Calculated values of densities of states near the Fermi level for crystals that contain titanium

For 10 crystals that contain titanium, the table gives the densities of states near the Fermi level. The values come from calculations with LDA, carried out in SIESTA. Before these calculations, the structures were relaxed with r2SCAN. The column of mean atomic masses is taken from the formulas rather than computed.

```
crystal	mean atomic mass (u)	DOS within 0.2 eV of the Fermi level (states/eV per atom)
Ti2Pd3WGe3 (Amm2)	90.75	0.758
HfTi5Ge4 (P4/m)	70.83	0.855
Ti2NbWSi4 (Pmm2)	60.60	0.546
Ti2SiGe3 (C2)	56.95	0.366
Hf2Ti3CN4 (R-3m)	56.86	0.369
Ti2PdSi2 (P4/mbm)	51.66	0.533
ZrTiN (Pmn2_1)	51.03	0.530
TiSiGe (F222)	49.53	0.371
TiNb2CN2 (I4/mmm)	45.62	0.354
Ti3CN2 (I4/mmm)	30.60	0.351
```

As a rule, a higher density of states near the Fermi level goes with a higher mean atomic mass, though the rule need not hold for every pair. The tendency does not hold for ZrTiN and Ti2SiGe3. Although the density of states near the Fermi level is higher for ZrTiN, at 0.530 states/eV per atom compared with 0.366 states/eV per atom, its mean atomic mass of 51.03 u is lower than the 56.95 u of Ti2SiGe3. The 3 crystals that contain carbon have a mean density of states near the Fermi level of 0.358 states/eV per atom. The others average 0.566 states/eV per atom. The density of states near the Fermi level is highest for HfTi5Ge4 (0.855 states/eV per atom). It is lowest for Ti3CN2 (0.351 states/eV per atom).